Crystals of space group P-3m1: calculated minimum direct gaps

The table below lists the minimum direct gaps of 10 crystals of space group P-3m1, calculated with LDA in GPAW. Before these calculations, all structures were relaxed with PBEsol. The mean atomic mass in the table is not a calculated result but follows directly from the chemical formula.

```
crystal,minimum direct gap (eV),mean atomic mass (u)
SnPb2Te2Se,0.198,144.55
Tl2SnF6,3.956,71.27
Zr2HfO6,3.637,50.77
GaInCu2O4,0.997,46.95
Y2O3,4.544,45.16
Mg3As2,0.819,44.55
BaMgAg2P2O8,2.879,40.52
Rb2BaMgP2O8,5.372,37.32
BaLi2MgP2O8,4.900,26.10
MgBe2N2,5.051,14.07
```

Of all entries, Rb2BaMgP2O8 shows the largest minimum direct gap and SnPb2Te2Se the smallest, with values of 5.372 eV and 0.198 eV. The table shows a tendency for the minimum direct gap to be smaller in crystals whose mean atomic mass is higher.

One counterexample is Tl2SnF6, whose mean atomic mass of 71.27 u is higher than that of Mg3As2 (44.55 u). Its minimum direct gap of 3.956 eV is nevertheless larger than the 0.819 eV found for Mg3As2. Y2O3 and Mg3As2 differ little in mean atomic mass (45.16 u and 44.55 u) but markedly in minimum direct gap (4.544 eV and 0.819 eV).